## Memo on change in volume per atom and distance to the site's neighbours of point defects in crystals that contain tin

The table below lists the change in volume per atom and distance to the site's neighbours of 10 point defects in crystals that contain tin, which I calculated with PBEsol in VASP.

| crystal | crystal structure | defect | change in volume (%) | mean distance to neighbours (Å) |
|---|---|---|---|---|
| Si5Sn | Imm2 | 20% Al | 3.821 | 2.480 |
| Si2Ge3Sn | P3m1 | Bi-doped, cell of 24 atoms | 3.149 | 2.723 |
| Si7Sn | P-4m2 | 14.3% Ga | 1.781 | 2.431 |
| Si2GeSn | P3m1 | Bi-doped, cell of 36 atoms | 1.747 | 2.771 |
| Zn3Ag3Sn2 | Pm | 8.33% Al, −0.5% biaxial strain in the (010) plane | 0.682 | 2.853 |
| ZnSnSb2 | I-42d | 25% Ag | 0.626 | 2.662 |
| PtSn2 | fluorite | Sb-doped, cell of 24 atoms | 0.304 | 2.816 |
| Ca2GeSn | Amm2 | 12.5% In | 0.220 | 2.744 |
| Sn4Se3S5 | R3m | Nb-doped, cell of 24 atoms | -0.877 | 2.540 |
| CdSnAs2 | R-3m | Zn-doped, cell of 28 atoms | -1.288 | 2.683 |

Of all entries, Zn3Ag3Sn2 with 8.33% Al shows the largest distance to the site's neighbours (2.853 Å), while Si7Sn with 14.3% Ga shows the smallest distance to the site's neighbours (2.431 Å). Within this table, the change in volume per atom does not follow the distance to the site's neighbours in either direction.